# Table of minimum direct gap, ionisation energy and electron affinity: films with (110) faces

For 9 films with (110) faces, the minimum direct gap, ionisation energy and electron affinity below were computed with PBE+D3(BJ) using GPAW. The crystal structures were relaxed beforehand with PBEsol.

```
crystal       crystal structure             film  minimum direct gap (eV)  ionisation energy (eV)  electron affinity (eV)
CsKS(110)          half-Heusler           13.7 Å                     1.85                    3.22                     1.5
AlCuTe2(110)              I-42d            8.5 Å                     1.20                    5.00                     4.1
C(110)                  diamond  3.8 Å, H-capped                     2.75                    3.86                     1.1
AlN(110)              rock salt            7.2 Å                     0.77                    4.49                     3.7
AlSb(110)           zinc blende           13.1 Å                     1.29                    4.66                     4.0
MgCdTe2(110)              I-42d           11.4 Å                     1.94                    5.54                     3.6
ZnS(110)            zinc blende            5.7 Å                     2.58                    6.01                     3.6
InP(110)            zinc blende           12.5 Å                     1.13                    5.19                     4.1
KF(110)               rock salt           20.6 Å                     4.71                    5.61                     0.9
```

The electron affinity mostly falls as the minimum direct gap rises: a larger minimum direct gap tends to come with a smaller electron affinity. The trend fails for AlCuTe2(110) against AlN(110). With the larger minimum direct gap (1.20 eV against 0.77 eV), AlCuTe2(110) has the larger electron affinity (4.1 eV against 3.7 eV). At the extremes of minimum direct gap stand KF(110) with 4.71 eV and AlN(110) with 0.77 eV.